Calculated formation energy, lattice parameter c and Fermi velocity of crystals of the CdI2 type

Calculations with PBEsol in Quantum ESPRESSO give the formation energy, lattice parameter c and Fermi velocity listed below for 14 crystals of the CdI2 type.

```
crystal  formation energy (eV/atom)   c (Å)  mean Fermi velocity (×10⁵ m/s)
Al2Pb                        0.2385  7.3736                           12.08
Al2Tl                        0.2348  7.5639                           12.09
Al2In                        0.1405  7.4689                           13.03
MnCo2                        0.0789  5.9366                            2.88
Al2Cd                        0.0760  7.3866                           12.21
CuSn2                        0.0652  5.8215                           10.92
NiIr2                        0.0348  6.3207                            3.92
Al2Ga                        0.0114  7.0483                           13.70
TiNb2                        0.0025  2.8236                            2.79
Nb2Ge                       -0.0296  5.5618                            5.03
TaRe2                       -0.0420  2.7544                            6.25
CuPt2                       -0.0963  6.5571                            4.60
TiMo2                       -0.1331  2.7646                            4.00
Al2Ni                       -0.3005  6.0492                            5.99
```

Of all crystals listed, Al2Pb has the highest formation energy (0.2385 eV/atom), while Al2Ni has the lowest (-0.3005 eV/atom). On the whole, a larger lattice parameter c goes together with a higher formation energy in this table.

One exception concerns Al2Ga and MnCo2. The lattice parameter c is larger for Al2Ga (7.0483 Å) than for MnCo2 (5.9366 Å), while the formation energy of Al2Ga, at 0.0114 eV/atom, is lower than that of MnCo2, at 0.0789 eV/atom. The series Al2Ga 0.0114 eV/atom, Al2In 0.1405 eV/atom, Al2Tl 0.2348 eV/atom exchanges one element for the next heavier member of its group. At each step, the formation energy becomes larger. For MnCo2 and Al2Ni, the lattice parameter c is nearly equal (5.9366 Å and 6.0492 Å), while the formation energy differs markedly (0.0789 eV/atom and -0.3005 eV/atom).